**Films that contain chlorine: electron affinity, ionisation energy and minimum direct gap**

The table lists electron affinity, ionisation energy and minimum direct gap for 6 films that contain chlorine, calculated with r2SCAN+D3(BJ) in GPAW. The crystal structures were relaxed beforehand with PBEsol.

\begin{tabular}{lrrrrr}
\hline
crystal & crystal structure & film & electron affinity (eV) & ionisation energy (eV) & minimum direct gap (eV) \\
\hline
CuCl(110) & zinc blende & 7.5 Å & 3.65 & 5.403 & 1.756 \\
Cd2AsCl(11-20) & P3m1 & 4.4 Å & 3.63 & 5.740 & 2.413 \\
NaCl(110) & rock salt & 7.9 Å & 1.46 & 6.626 & 5.167 \\
CsCl(001) & rock salt & 10.4 Å & 0.66 & 6.108 & 5.463 \\
Na2BrCl(110) & P4/mmm & 14.4 Å & 1.39 & 6.859 & 5.472 \\
KCl(001) & rock salt & 18.7 Å & 0.73 & 6.559 & 5.829 \\
\hline
\end{tabular}

CuCl(110) has the lowest ionisation energy in the table, at 5.403 eV. The highest ionisation energy, 6.859 eV, is found for Na2BrCl(110). Where the ionisation energy is higher, the minimum direct gap is mostly larger as well. An exception is NaCl(110): its ionisation energy is higher than that of CsCl(001) (6.626 eV against 6.108 eV), but its minimum direct gap is smaller (5.167 eV against 5.463 eV).